# Calculated effective electron mass and band gap for crystals of four elements

Here you will find calculated values of the effective electron mass and band gap for 7 crystals of four elements. The calculations were done with PBE+D3 in VASP. Before these calculations, all structures were relaxed with a different method, PBE. The mean atomic mass needs no calculation. It is given by the formula of each crystal.

| crystal | structure | electron mass (mₑ) | band gap (eV) | mean atomic mass (u) |
|---|---|---|---|---|
| MgZn6CdO8 | Cm | 0.149 | 0.8 | 41 |
| Zn2GeSnO6 | R3 | 0.187 | 1.2 | 42 |
| AlGa3In4O12 | R3 | 0.190 | 1.7 | 44 |
| MgCdSe2O8 | C2/m | 0.415 | 2.3 | 35 |
| Cs2RbSn3I9 | P-3m1 | 0.098 | 0.5 | 123 |
| CsRb2Sn3I9 | P-3m1 | 0.093 | 0.4 | 120 |
| Mg2GeSnO6 | R3 | 0.314 | 2.4 | 34 |

MgCdSe2O8 has the largest effective electron mass in this set, 0.415 mₑ, while CsRb2Sn3I9 has the smallest, 0.093 mₑ. The effective electron mass and the band gap tend to go together in this table: a larger effective electron mass usually comes with a larger band gap.

Not every pair follows the trend. MgCdSe2O8, whose effective electron mass is larger than that of Mg2GeSnO6 (0.415 mₑ versus 0.314 mₑ), has a band gap of 2.3 eV, which is smaller than the 2.4 eV found for Mg2GeSnO6. The mean effective electron mass is 0.293 mₑ for the 3 crystals that contain magnesium and 0.142 mₑ for all the others.

The band gaps from PBE+D3 usually come out smaller than measured band gaps. Calculations of this kind do not show whether all of these crystals can be made, and some of them exist only on paper.